### Results for films that contain chlorine: surface energy and minimum direct gap

This table collects our PBEsol results for the surface energy and minimum direct gap of 10 films that contain chlorine. We run all calculations in GPAW 26.7.0.

| crystal | crystal structure | film | surface energy (J/m²) | minimum direct gap (eV) |
|---|---|---|---|---|
| BaSrCl4(101) | P4/mmm | 8.2 Å | 0.19 | 5.193 |
| RbCl(001) | rock salt | 19.6 Å | 0.11 | 4.808 |
| CsCl(001) | rock salt | 3.4 Å | 0.11 | 4.525 |
| KCl(110) | CsCl type | 15.9 Å | 0.21 | 4.396 |
| CaCl2(110) | fluorite | 7.0 Å | 0.32 | 4.287 |
| PbClF(100) | P4/nmm | 8.1 Å | 0.27 | 3.813 |
| Cs2SnCl6(110) | Fm-3m | 11.0 Å | 0.10 | 2.666 |
| AgBi2S3Cl(010) | P2_1/m | 4.0 Å | 0.28 | 1.524 |
| Ba2PCl(11-20) | R-3m | 4.6 Å | 0.51 | 1.349 |
| Ca2SbCl(11-20) | P3m1 | 11.4 Å | 0.51 | 1.251 |

Ca2SbCl(11-20) gives the smallest minimum direct gap we find in this table, 1.251 eV, while BaSrCl4(101) gives the largest minimum direct gap, 5.193 eV. In most cases, a larger minimum direct gap goes with a lower surface energy. BaSrCl4(101) and Cs2SnCl6(110) go against this tendency: BaSrCl4(101) has the larger minimum direct gap (5.193 eV against 2.666 eV), yet its surface energy is higher, 0.19 J/m² against 0.10 J/m².